### Band gap, density of states near the Fermi level and minimum optical phonon frequency for a set of crystals of three elements

For 11 crystals of three elements, the band gap, density of states near the Fermi level and minimum optical phonon frequency were calculated in the unnamed code at the r2SCAN level and are listed below.

```json
[
  {"crystal": "Ti2CuAg", "structure": "P4/mmm", "band gap (eV)": 0.00, "DOS within 0.2 eV of the Fermi level (states/eV per atom)": 1.286, "min. optical phonon at Γ (cm⁻¹)": 102},
  {"crystal": "LaAl3Au", "structure": "I4mm", "band gap (eV)": 0.00, "DOS within 0.2 eV of the Fermi level (states/eV per atom)": 0.241, "min. optical phonon at Γ (cm⁻¹)": 84},
  {"crystal": "ThOs2B2", "structure": "Fddd", "band gap (eV)": 0.00, "DOS within 0.2 eV of the Fermi level (states/eV per atom)": 0.281, "min. optical phonon at Γ (cm⁻¹)": 58},
  {"crystal": "TiAlN2", "structure": "P4/mmm", "band gap (eV)": 0.00, "DOS within 0.2 eV of the Fermi level (states/eV per atom)": 0.249, "min. optical phonon at Γ (cm⁻¹)": 286},
  {"crystal": "HfVSi2", "structure": "Pmmm", "band gap (eV)": 0.00, "DOS within 0.2 eV of the Fermi level (states/eV per atom)": 0.631, "min. optical phonon at Γ (cm⁻¹)": -85},
  {"crystal": "Ta3NbC4", "structure": "I4/mmm", "band gap (eV)": 0.00, "DOS within 0.2 eV of the Fermi level (states/eV per atom)": 0.318, "min. optical phonon at Γ (cm⁻¹)": 123},
  {"crystal": "Cu2RuMo", "structure": "P4/mmm", "band gap (eV)": 0.00, "DOS within 0.2 eV of the Fermi level (states/eV per atom)": 0.711, "min. optical phonon at Γ (cm⁻¹)": 110},
  {"crystal": "ThOs2Si2", "structure": "I4/mmm", "band gap (eV)": 0.00, "DOS within 0.2 eV of the Fermi level (states/eV per atom)": 0.482, "min. optical phonon at Γ (cm⁻¹)": 96},
  {"crystal": "GaInSb2", "structure": "C2/m", "band gap (eV)": 0.00, "DOS within 0.2 eV of the Fermi level (states/eV per atom)": 0.363, "min. optical phonon at Γ (cm⁻¹)": 17},
  {"crystal": "CaPd5Se", "structure": "P4/mmm", "band gap (eV)": 0.00, "DOS within 0.2 eV of the Fermi level (states/eV per atom)": 0.355, "min. optical phonon at Γ (cm⁻¹)": 84},
  {"crystal": "TiAlPt2", "structure": "P4mm", "band gap (eV)": 0.00, "DOS within 0.2 eV of the Fermi level (states/eV per atom)": 0.444, "min. optical phonon at Γ (cm⁻¹)": 81}
]
```

Across these crystals, minimum optical phonon frequency shows no clear dependence on density of states near the Fermi level. The highest minimum optical phonon frequency in the table belongs to TiAlN2 (286 cm⁻¹), the lowest to HfVSi2 (-85 cm⁻¹). Of the crystals in the table, 3 contain titanium. Their mean minimum optical phonon frequency is 156 cm⁻¹, compared with 61 cm⁻¹ for the remainder. Imaginary phonon frequencies are reported in this table as negative values. A structure with one or more of them is not stable in this form.